### Crystals of space group Pm that contain arsenic: band gap and formation energy

This data set holds 10 crystals of space group Pm that contain arsenic with their band gap and formation energy, all calculated with PBEsol using GPAW 26.7.0.

| crystal | band gap (eV) | formation energy (eV/atom) |
|---|---|---|
| TaNbAs2O8 | 1.9 | −1.97 |
| Al4AsP3 | 1.3 | −0.54 |
| AlIn3As2P2 | 0.5 | −0.28 |
| AlIn2As3 | 0.3 | −0.27 |
| Al2GaInSb2As2 | 0.2 | −0.20 |
| Al3B5As8 | 0.0 | 0.18 |
| AlGaIn2Sb2As2 | 0.0 | −0.18 |
| AlGa4In3As8 | 0.0 | −0.26 |
| TaNb2MoAs8 | 0.0 | −0.50 |
| Ga2In2Sb3As | 0.0 | −0.08 |

The mean band gap was 0.2 eV for the 6 crystals that contain indium and 0.8 eV for the rest. A larger band gap tended to go with a lower formation energy in this table. Not every pair followed it. Al2GaInSb2As2 had a larger band gap than TaNb2MoAs8 (0.2 eV against 0.0 eV), but a formation energy of −0.20 eV/atom, which was higher than the −0.50 eV/atom of TaNb2MoAs8.